# Band gap, static permittivity and maximum zone-centre phonon frequency without LO shift for crystals of space group I4_1/amd

Here we collect 6 crystals of space group I4_1/amd. For each one the table gives the band gap, static permittivity and maximum zone-centre phonon frequency without LO shift, calculated with LDA using VASP 6.6.1. Measured band gaps are usually larger than those calculated with LDA.

```
crystal  band gap (eV)  static relative permittivity  max. phonon at Γ, no LO shift (cm⁻¹)
HfO2             4.343                          12.4                                   676
CeO2             1.717                          19.7                                   483
TiO2             2.037                          41.6                                   643
ZrO2             3.885                          14.6                                   637
LaAsO4           3.950                          10.5                                   848
SnO2             1.697                           9.2                                   746
```

On the whole, a higher static permittivity goes with a lower maximum zone-centre phonon frequency without LO shift in this table. Expect some exceptions. The tendency does not hold for TiO2 and CeO2. The static permittivity of TiO2 is 41.6 and that of CeO2 is 19.7, but the maximum zone-centre phonon frequency without LO shift of TiO2 (643 cm⁻¹) is higher than that of CeO2 (483 cm⁻¹). Do not expect a monotonic group trend in maximum zone-centre phonon frequency without LO shift here. The series is TiO2 643 cm⁻¹, ZrO2 637 cm⁻¹, HfO2 676 cm⁻¹. The maximum zone-centre phonon frequency without LO shift ranges from 483 cm⁻¹ for CeO2 up to 848 cm⁻¹ for LaAsO4.